We calculate the effective electron mass, effective hole mass and density of 7 crystals of three elements with PBEsol, using the unnamed code, and collect the results in the table below.

\begin{tabular}{lrrrr}
\hline
crystal & structure & electron mass (mₑ) & hole mass (mₑ) & density (g/cm³) \\
\hline
Zn3BeS4 & P-43m & 0.228 & 0.5 & 3.9 \\
Al2AsP & Pm & 0.307 & 0.3 & 3.1 \\
ZrSnO3 & R3m & 0.410 & 0.9 & 5.9 \\
NaBiO3 & R-3c & 0.677 & 8.6 & 7.0 \\
ZnPbF4 & Cmc2\_1 & 0.882 & 2.4 & 6.9 \\
TaNb3O10 & P1 & 1.339 & 4.3 & 6.1 \\
ZrAl2O5 & Cmcm & 1.461 & 1.1 & 4.2 \\
\hline
\end{tabular}

Crystals with a higher density mostly have a larger effective hole mass as well. A comparison of ZrSnO3 and ZrAl2O5 runs against this tendency. ZrSnO3 has the higher density of the two (5.9 g/cm³ against 4.2 g/cm³), while its effective hole mass (0.9 mₑ) is smaller than that of ZrAl2O5 (1.1 mₑ). The density spans from 3.1 g/cm³ for Al2AsP to 7.0 g/cm³ for NaBiO3.